Crystals of space group P4/mmm: volume per atom, minimum optical phonon frequency and density

The table holds calculated volume per atom, minimum optical phonon frequency and density of 17 crystals of space group P4/mmm. Method: MEAM. Program: LAMMPS 22 Jul 2025.

| crystal | volume per atom (Å³) | min. optical phonon at Γ (cm⁻¹) | density (g/cm³) |
|---|---|---|---|
| Mn2FeCo9 | 11.219 | 97.7 | 8.59 |
| MnFe2Ni2 | 11.665 | 48.8 | 8.09 |
| Fe2Co3Ni5 | 11.316 | 87.7 | 8.54 |
| MnCo3 | 11.191 | 190.0 | 8.60 |
| MnFe6Co | 11.734 | 105.3 | 7.94 |
| MnFe3Ni12 | 11.243 | 79.9 | 8.55 |
| Fe9Co5Ni2 | 11.597 | 68.7 | 8.19 |
| Co5Pd | 11.727 | 97.4 | 9.47 |
| MnFeCo2 | 11.485 | 196.9 | 8.27 |
| FePd | 13.650 | 128.2 | 9.87 |
| Fe8Co7Ni | 11.654 | 61.4 | 8.18 |
| Mn3Fe13 | 11.824 | 103.0 | 7.82 |
| NiCu | 11.352 | 186.0 | 8.94 |
| Fe3Co | 11.663 | 214.8 | 8.06 |
| MnFe2CoNi8 | 11.241 | 101.9 | 8.56 |
| FeCo6Ni7 | 11.188 | 64.6 | 8.70 |
| CrFe2CoNi8 | 11.196 | 101.7 | 8.55 |

Sorting by minimum optical phonon frequency gives no clear order in the volume per atom. Of the crystals in the table, 14 contain iron. Mean minimum optical phonon frequency of this group: 104.3 cm⁻¹. Mean minimum optical phonon frequency of the others: 157.8 cm⁻¹. The minimum optical phonon frequency is highest for Fe3Co (214.8 cm⁻¹) and lowest for MnFe2Ni2 (48.8 cm⁻¹).